The table below lists the density of states near the Fermi level and surface energy of 12 films with (100) faces, all calculated with r2SCAN in the unnamed code.

| crystal | crystal structure | film | DOS within 0.2 eV of the Fermi level (states/eV per atom) | surface energy (J/m²) |
|---|---|---|---|---|
| Nb2Ni(100) | I4/mcm | 6.2 Å | 1.34 | 2.72 |
| Ta4W(100) | I4/m | 3.6 Å | 1.26 | 3.07 |
| TaPd8(100) | I4/mmm | 4.1 Å | 1.16 | 1.95 |
| TiAl2(100) | Cmmm | 3.9 Å | 0.68 | 1.87 |
| Hf2In5(100) | P4/mbm | 15.3 Å | 0.67 | 1.28 |
| VMoC(100) | I-4m2 | 4.2 Å | 0.67 | 2.13 |
| CoCuGe2(100) | Pmn2_1 | 7.0 Å | 0.62 | 1.48 |
| Sc5GeTe4(100) | I4/m | 9.1 Å | 0.61 | 0.82 |
| CaNiGe(100) | P4/nmm | 6.2 Å | 0.55 | 0.95 |
| LaCoSi(100) | P4/nmm | 10.0 Å | 0.46 | 1.27 |
| BaAg2Ge2(100) | I4/mmm | 9.1 Å | 0.42 | 0.82 |
| In4CuAg(100) | I422 | 13.5 Å | 0.38 | 0.58 |

On the whole, density of states near the Fermi level and surface energy rise together here: a higher density of states near the Fermi level usually comes with a higher surface energy. One exception is Sc5GeTe4(100). Its density of states near the Fermi level is higher than that of LaCoSi(100) (0.61 states/eV per atom against 0.46 states/eV per atom), yet its surface energy is lower (0.82 J/m² against 1.27 J/m²).